The table below lists the calculated outward shift of the neighbours, defect formation energy and maximum shift of a host atom of 11 point defects in crystals that contain sulfur, obtained with PET-OMat-S+D3(BJ) in UPET.

```
crystal	crystal structure	defect	mean outward shift of neighbours (Å)	defect formation energy (eV)	max. shift of a host atom (Å)
SbSI	Pnma	I-on-S antisite, cell of 24 atoms	0.205	0.7	0.3
Zr2HfSe3S3	P3m1	S vacancy (site 1 of 3), cell of 35 atoms	0.063	4.1	0.1
ZrHfSe2S2	P-3m1	S-on-Se antisite, cell of 24 atoms	-0.027	-0.6	0.0
HfSeS	P2/m	Se-on-Hf antisite (next to 4 S and 2 Se), −3% biaxial strain in the (100) plane, cell of 24 atoms	-0.034	5.7	0.0
NbS2Cl2	C2/m	S-on-Cl antisite, cell of 30 atoms	-0.070	1.6	0.1
Cd2SeS	P-4m2	S-on-Se antisite, cell of 32 atoms	-0.087	-0.3	0.1
CdHg2S3	P3m1	Hg vacancy (site 1 of 2), cell of 23 atoms	-0.187	2.6	0.2
GaIn3Se3S	P3m1	Se vacancy (site 2 of 3), cell of 31 atoms	-0.193	3.1	0.2
Cd6TeSe2S3	Cm	S vacancy (site 1 of 3), cell of 35 atoms	-0.201	2.7	0.8
Cd3TeSeS	P3m1	Se vacancy, cell of 23 atoms	-0.342	2.6	1.1
Al8Se5S3	P3m1	Al vacancy (site 5 of 8), cell of 47 atoms	-0.671	2.5	1.2
```

The outward shift of the neighbours and the maximum shift of a host atom tend to run counter to each other, with a larger outward shift of the neighbours generally accompanied by a smaller maximum shift of a host atom. Not every crystal follows this pattern. Compare the I-on-S antisite in SbSI and the S-on-Cl antisite in NbS2Cl2, whose outward shift of the neighbours values are 0.205 Å and -0.070 Å, respectively. Although the outward shift of the neighbours of the I-on-S antisite in SbSI is larger, its maximum shift of a host atom (0.3 Å) is larger than that of the S-on-Cl antisite in NbS2Cl2 (0.1 Å). Splitting the table helps here: the 3 crystals that contain hafnium average 0.0 Å in maximum shift of a host atom, the remaining ones 0.5 Å.

The energies below are for neutral defects, where atoms are exchanged with the pure elements.